For 18 films with (11-20) faces that contain iodine, the band gap, surface energy and electron affinity were calculated with PBEsol using VASP. The values are given below.

```
crystal,crystal structure,film,band gap (eV),surface energy (J/m²),electron affinity (eV)
BaSrPI(11-20),R3m,9.2 Å,1.306,0.60,1.98
BaSrI2F2(11-20),R-3m,6.4 Å,3.181,0.16,2.29
SrEuAsI(11-20),R3m,4.5 Å,0.260,0.61,2.34
KSr2AsI2(11-20),P-6m2,6.7 Å,0.225,0.44,2.43
Ca2IN(11-20),R-3m,5.6 Å,0.641,0.74,2.56
LuCuIN(11-20),P3m1,7.4 Å,1.404,0.70,2.62
Tl3IBr2(11-20),P-6m2,4.5 Å,2.603,0.12,2.64
CuAgI2(11-20),P3m1,4.3 Å,2.127,0.12,2.94
Zn2PI(11-20),R3m,4.0 Å,2.612,0.28,3.28
AgAuI2(11-20),R3m,4.6 Å,1.548,0.09,3.42
Ag2IBr(11-20),R3m,4.5 Å,2.044,0.11,3.45
ZnCdAsI(11-20),R3m,6.6 Å,1.591,0.21,3.75
Mg2AsI(11-20),R3m,11.0 Å,1.195,0.35,3.77
AgBiPI(11-20),R3m,4.1 Å,0.722,0.32,3.83
Cd2AsI(11-20),R3m,6.7 Å,1.430,0.23,3.88
Cd2PI(11-20),R3m,8.7 Å,1.389,0.26,3.95
CaHgI2F2(11-20),R-3m,5.9 Å,2.170,0.16,3.97
KMgNiIO6(11-20),P312,10.4 Å,0.450,0.56,5.13
```

Where a crystal has a larger band gap than another, its surface energy is in most cases lower. Exceptions exist, such as Zn2PI(11-20) compared with AgAuI2(11-20). The band gap of Zn2PI(11-20) (2.612 eV) is larger than that of AgAuI2(11-20) (1.548 eV), but its surface energy (0.28 J/m²) is higher than 0.09 J/m².

This is also observed for LuCuIN(11-20) and KSr2AsI2(11-20). Here, LuCuIN(11-20) is found to have the larger band gap of the two (1.404 eV, against 0.225 eV for KSr2AsI2(11-20)), but a surface energy of 0.70 J/m², which is higher than the 0.44 J/m² of KSr2AsI2(11-20). The surface energy of LuCuIN(11-20) (0.70 J/m²) and that of Cd2PI(11-20) (0.26 J/m²) differ clearly, even though their band gap is almost the same (1.404 eV and 1.389 eV).